Computed formation energies for crystals of four elements

This report covers 9 crystals of four elements. Their formation energies were obtained from PBEsol calculations carried out in VASP 6.6.1 and are given in the following table. The column for mean atomic mass requires no calculation, since it is determined by the formula.

| crystal | structure | mean atomic mass (u) | formation energy (eV/atom) |
|---|---|---|---|
| In4Ag3Au2Sn | Amm2 | 129.55 | −0.031 |
| Cu2HgGeS4 | I-42m | 66.07 | −0.334 |
| ZnHgPbSe3 | P3m1 | 118.35 | −0.325 |
| AlNiRuW | F-43m | 92.65 | 0.047 |
| LaSc2AlO6 | Pmn2_1 | 35.18 | −3.314 |
| CoAgSiGe | Pmc2_1 | 66.88 | −0.140 |
| Ge2BiSb3Se8 | Cm | 96.52 | −0.199 |
| AlInSbP | Cm | 73.63 | −0.154 |
| Sr2HfPbO6 | I4/m | 65.69 | −2.649 |

The highest formation energy in the table belongs to AlNiRuW (0.047 eV/atom), the lowest to LaSc2AlO6 (−3.314 eV/atom). In general, the higher the formation energy, the higher the mean atomic mass, with some exceptions. The comparison of CoAgSiGe with ZnHgPbSe3 runs against this tendency. Although the formation energy of CoAgSiGe is higher, at −0.140 eV/atom compared with −0.325 eV/atom, its mean atomic mass of 66.88 u is lower than the 118.35 u of ZnHgPbSe3.